Calculated density of states near the Fermi level, mean nearest-neighbour distance and work function for films that contain phosphorus

Listed below are density of states near the Fermi level, mean nearest-neighbour distance and work function of 9 films that contain phosphorus. All values were calculated with PBEsol using VASP.

| crystal | crystal structure | film | DOS within 0.2 eV of the Fermi level (states/eV per atom) | mean nearest-neighbour distance (Å) | work function (eV) |
|---|---|---|---|---|---|
| Nb2MnCrP2(100) | Pmn2_1 | 3.5 Å | 0.85 | 2.3449 | 4.2 |
| Co10B3P2(101) | – | 8 Å, P at the surface | 1.02 | 2.0717 | 4.9 |
| Nb2AsP(100) | Imm2 | 6.7 Å | 0.66 | 2.4682 | 4.6 |
| BaMn2P2(101) | I4/mmm | 10.8 Å | 0.69 | 2.4243 | 4.0 |
| ZrMoP(10-10) | P-62m | 17.9 Å | 0.52 | 2.5542 | 3.8 |
| RuP(100) | Pnma | 11.0 Å | 0.71 | 2.3207 | 5.0 |
| VP(10-10) | NiAs type | 8.0 Å | 0.88 | 2.3210 | 4.8 |
| CoWP(001) | Pnma | 10.0 Å | 0.64 | 2.2418 | 4.4 |
| SrSnP(001) | – | 9 Å, Sn at the surface | 0.48 | 2.6198 | 4.6 |

Co10B3P2(101) has the highest density of states near the Fermi level in the table, 1.02 states/eV per atom. The lowest belongs to SrSnP(001), with 0.48 states/eV per atom. Broadly, density of states near the Fermi level falls as mean nearest-neighbour distance rises. An exception is Nb2MnCrP2(100). Its mean nearest-neighbour distance, 2.3449 Å, is larger than that of CoWP(001), 2.2418 Å, but its density of states near the Fermi level, 0.85 states/eV per atom, is higher than the 0.64 states/eV per atom of CoWP(001).